The table below lists the effective hole mass and density of 7 crystals that contain silver. All values were calculated with PBEsol in VASP.

```
crystal       structure  hole mass (mₑ)  density (g/cm³)
Ag3Cl2F          I4/mmm            0.71             6.23
NaAl2Ag3B2S8         C2            1.19             3.81
Na2Al3AgO6         C2/m            1.06             4.63
Cs2ScAgCl6        P-3m1            5.41             3.66
Mg2Ag2CS           P4mm            0.27             4.90
AlAgSiTe4           I-4            0.25             5.40
Zn2GaAgS4        Pmn2_1            0.44             4.51
```

Looking down the table, one sees that the density mostly runs opposite to the effective hole mass: crystals with a larger effective hole mass usually have a lower density. The trend does not hold for Ag3Cl2F and Mg2Ag2CS. Although Ag3Cl2F has the larger effective hole mass of the two (0.71 mₑ against 0.27 mₑ), its density is higher than that of Mg2Ag2CS (6.23 g/cm³ against 4.90 g/cm³). The highest density in the table belongs to Ag3Cl2F, with 6.23 g/cm³, and the lowest density to Cs2ScAgCl6, with 3.66 g/cm³. Not all of these crystals are necessarily possible to make. Calculations like these cannot settle that, and some are known only on paper.